For 18 point defects in crystals that contain nitrogen, the table gives the change in volume per atom and distance to the site's neighbours as calculated with PBE. The calculations were run in the unnamed plane-wave code.

| crystal | crystal structure | defect | change in volume (%) | mean distance to neighbours (Å) |
|---|---|---|---|---|
| ZrTiInN | P-6m2 | Cd-doped, cell of 32 atoms | 0.0 | 3.105 |
| In2PN | P-4m2 | Si-doped, cell of 32 atoms | 0.6 | 2.552 |
| Hf3TiC2N2 | P4mm | Cl-doped, cell of 32 atoms | 3.1 | 2.528 |
| Ga2AsN | Cm | 25% Si | −1.8 | 2.417 |
| TaNbN2 | Imm2 | S-doped, cell of 32 atoms | 2.6 | 2.344 |
| Sr6AlGaN6 | P-6 | Si-doped, cell of 28 atoms | 6.1 | 2.337 |
| Sc4AlInN6 | C2/m | 8.33% O | 0.0 | 2.295 |
| HfTaCr4N6 | P3m1 | 25% Ru | 3.2 | 2.289 |
| Hf2Nb3WN6 | P3m1 | Zr-doped, cell of 48 atoms | 0.6 | 2.262 |
| WMoN2 | Pmm2 | Zr-doped, cell of 32 atoms | 1.0 | 2.248 |
| Hf5TiN6 | P-3m1 | Ta-doped, cell of 48 atoms | −0.4 | 2.240 |
| AlGaInN3 | Cm | Pb-doped, cell of 24 atoms | 2.0 | 2.235 |
| NbN | WC type | 12.5% C, −0.5% biaxial strain in the (0001) plane | −0.1 | 2.226 |
| InAlN2 | P3m1 | Cd-doped, +1.5% biaxial strain in the (0001) plane, cell of 36 atoms | 0.5 | 2.218 |
| Si5GeN8 | Pm | S-doped, cell of 42 atoms | 2.8 | 2.142 |
| Ge2SiN4 | Pm | In-doped, cell of 42 atoms | 2.3 | 2.063 |
| AlGa5N6 | R3 | 8.33% O | 1.9 | 2.037 |
| AlGa2PN2 | P3m1 | 25% Ge | 2.6 | 2.030 |

Knowing the change in volume per atom of one of these crystals doesn't tell you much about its distance to the site's neighbours.